## Films with (110) faces compared by ionisation energy and electron affinity

Listed below are 8 films with (110) faces, each with its ionisation energy and electron affinity, all calculated with r2SCAN+D3(BJ) as implemented in VASP. The geometries were not optimised in this step, having previously been relaxed with PBEsol.

```
crystal	crystal structure	film	ionisation energy (eV)	electron affinity (eV)
BP(110)	zinc blende	12.8 Å	5.710	5.046
SrZn2N2(110)	P2/m	10.2 Å	3.252	3.207
InN(110)	zinc blende	10.6 Å	5.375	4.782
CdCN2(110)	I-42d	10.3 Å	6.143	3.598
MgS(110)	rock salt	7.3 Å	5.435	3.045
AlP(110)	zinc blende	7.7 Å	6.064	4.331
HgSe(110)	zinc blende	8.8 Å	5.490	4.695
GaCuSe2(110)	I-42d	7.9 Å	5.306	3.909
```

Within this set of crystals, the electron affinity does not appear to depend on the ionisation energy in any systematic way. CdCN2(110) stands at the upper end of the range, with an ionisation energy of 6.143 eV, and SrZn2N2(110) at the lower end, with 3.252 eV.